## Elastic constant C33, density of states near the Fermi level and longitudinal speed of sound for a set of crystals of three elements

The table below lists the elastic constant C33, density of states near the Fermi level and longitudinal speed of sound of 11 crystals of three elements, all calculated with PBEsol in VASP 6.6.1.

| crystal | C33 (GPa) | DOS within 0.2 eV of the Fermi level (states/eV per atom) | longitudinal speed of sound (km/s) |
|---|---|---|---|
| SiGe2Pb (P-4m2) | 85.3 | 0.098 | 3.97 |
| SrCu2Si2 (I4/mmm) | 168.2 | 0.319 | 5.74 |
| HfNbB2 (R-3m) | 330.1 | 0.374 | 6.32 |
| Al2RhRu (P4/mmm) | 364.9 | 0.406 | 6.84 |
| NbMnC2 (P6_3/mmc) | 729.1 | 0.421 | 8.57 |
| Ta2WMo3 (P4/mmm) | 456.8 | 0.473 | 5.40 |
| WMoC (R3m) | 559.1 | 0.485 | 6.20 |
| CaNi2Ge2 (I4/mmm) | 152.3 | 0.615 | 4.97 |
| TaRuN (P4/nmm) | 466.1 | 0.717 | 6.25 |
| AlFe3Co2 (P4/mmm) | 212.7 | 0.786 | 6.16 |
| TiAlIr (I4mm) | 186.2 | 0.846 | 5.32 |

NbMnC2 comes out with the highest longitudinal speed of sound in the table, 8.57 km/s, whilst SiGe2Pb has the lowest longitudinal speed of sound, 3.97 km/s. There is a general tendency for the elastic constant C33 to be higher where the longitudinal speed of sound is higher. Al2RhRu goes against this. Its longitudinal speed of sound is higher than that of WMoC (6.84 km/s against 6.20 km/s), yet its elastic constant C33 is lower (364.9 GPa against 559.1 GPa). A further exception is found with HfNbB2 and Ta2WMo3. Here HfNbB2 has the higher longitudinal speed of sound (6.32 km/s against 5.40 km/s), yet its elastic constant C33 is lower than that of Ta2WMo3 (330.1 GPa against 456.8 GPa). Although the longitudinal speed of sound of WMoC (6.20 km/s) is very close to that of AlFe3Co2 (6.16 km/s), the elastic constant C33 is quite different: 559.1 GPa against 212.7 GPa.